Table of lattice parameter a and Fermi velocity for crystals of the Cu3Au type

Below are 9 crystals of the Cu3Au type. Their lattice parameter a and Fermi velocity were computed at the vdW-DF-C09 level with SIESTA 5.4.2.

| crystal | a (Å) | mean Fermi velocity (×10⁵ m/s) |
|---|---|---|
| FeNi3 | 3.4921 | 2.96 |
| Fe3Si | 3.5419 | 2.19 |
| VRu3 | 3.7673 | 4.48 |
| NiPt3 | 3.8282 | 2.95 |
| TaRu3 | 3.8626 | 4.94 |
| TaIr3 | 3.8920 | 6.13 |
| VAu3 | 4.0747 | 3.08 |
| ScAl3 | 4.0972 | 7.36 |
| YIn3 | 4.5815 | 7.38 |

Of all the crystals, YIn3 has the largest lattice parameter a, with 4.5815 Å. At the other end stands FeNi3, with 3.4921 Å. Next we compare the Fermi velocity with the lattice parameter a. Crystals with a higher Fermi velocity mostly have a larger lattice parameter a as well. TaRu3 and VAu3 run against this tendency. Although TaRu3 has the higher Fermi velocity (4.94 ×10⁵ m/s, compared with 3.08 ×10⁵ m/s for VAu3), its lattice parameter a of 3.8626 Å is smaller than the 4.0747 Å of VAu3.